**Computed maximum shift of a host atom and maximum gap near the Fermi level across point defects in crystals that contain gallium**

For this exercise we computed the maximum shift of a host atom and maximum gap near the Fermi level of 18 point defects in crystals that contain gallium with PBE+D3(BJ), using GPAW 26.7.0, and collected the results in the following table.

```
crystal,crystal structure,defect,max. shift of a host atom (Å),max. gap near the Fermi level (eV)
Ga2In2Se3S,P3m1,"Se vacancy (site 2 of 3), cell of 31 atoms",0.37,0.35
Ga4TeSeS2,P3m1,"Te interstitial, cell of 33 atoms",1.50,0.25
Ga3InTeSe3,P1,"Se-on-Te antisite (site 1 of 2), cell of 32 atoms",0.07,0.39
Ga2In2TeSe3,P3m1,"Te vacancy, cell of 31 atoms",0.37,0.38
Ga7InSe8,P3m1,"Li interstitial, cell of 49 atoms",0.20,0.61
GaInSeS,P3m1,"Se-on-S antisite (site 4 of 4), cell of 48 atoms",0.07,0.56
GaSe,P-6m2,"Se interstitial, cell of 33 atoms",0.92,0.54
GaTe,C2/m,"Ga-on-Te antisite (site 2 of 3), cell of 36 atoms",0.28,0.32
Ga2SeS,P6_3mc,"Se-on-Ga antisite (next to 1 Ga and 3 Se), −1.5% biaxial strain in the (0001) plane, cell of 32 atoms",1.18,0.66
Ga4Se3S,P3m1,"Ga interstitial, cell of 33 atoms",0.22,0.87
GaS,R-3m,"S vacancy, cell of 27 atoms",0.29,0.88
Ga3Se2S,Cm,"S vacancy (site 1 of 2), cell of 35 atoms",0.42,0.38
Ga3InSe3S,P3m1,"S-on-In antisite, cell of 32 atoms",0.75,0.85
Ga4In4Se5S3,Pm,"Se-on-S antisite (next to 1 Ga and 2 In), cell of 32 atoms",0.04,0.64
Ga4TeSe2S,P3m1,"Ga interstitial, cell of 49 atoms",0.35,0.42
GaIn3TeSe3,P3m1,"In-on-Ga antisite, cell of 32 atoms",0.20,0.31
Ga2TeSe,P3m1,"Se-on-Te antisite (site 1 of 2), cell of 32 atoms",0.06,0.32
GaInS2,R3m,"Ga-on-In antisite, cell of 28 atoms",0.15,0.97
```

Knowing the maximum gap near the Fermi level of a crystal here tells you little about its maximum shift of a host atom, since the two show no clear connection.